**Crystals of space group P3m1: density of states near the Fermi level, maximum atomic spin moment and degree of spin polarisation near the Fermi level**

We calculated the density of states near the Fermi level, maximum atomic spin moment and degree of spin polarisation near the Fermi level of 7 crystals of space group P3m1 with PBEsol, using the unnamed code, and list them in the table. The mean atomic mass needs no calculation of the crystal, since it follows from the formula alone.

| crystal | DOS within 0.2 eV of the Fermi level (states/eV per atom) | mean atomic mass (u) | max. spin moment of an atom (μB) | degree of spin polarisation (%) |
|---|---|---|---|---|
| NiCuAg | 0.628 | 76.70 | 0.20 | 19 |
| TiCo2Cu | 0.932 | 57.32 | 1.63 | 29 |
| HfCo2Cu | 0.892 | 89.98 | 1.74 | 42 |
| TaCo2Cu | 0.973 | 90.59 | 1.69 | 46 |
| CoCu2Ag | 0.708 | 73.47 | 1.71 | 55 |
| MgVN2 | 0.409 | 25.82 | 0.78 | 99 |
| LaY2TiO6 | 0.210 | 46.06 | 0.65 | 99 |

The mean atomic mass and the density of states near the Fermi level largely go together: a higher mean atomic mass usually comes with a higher density of states near the Fermi level. One exception is NiCuAg, which has a higher mean atomic mass than TiCo2Cu (76.70 u against 57.32 u) but a lower density of states near the Fermi level (0.628 states/eV per atom against 0.932 states/eV per atom).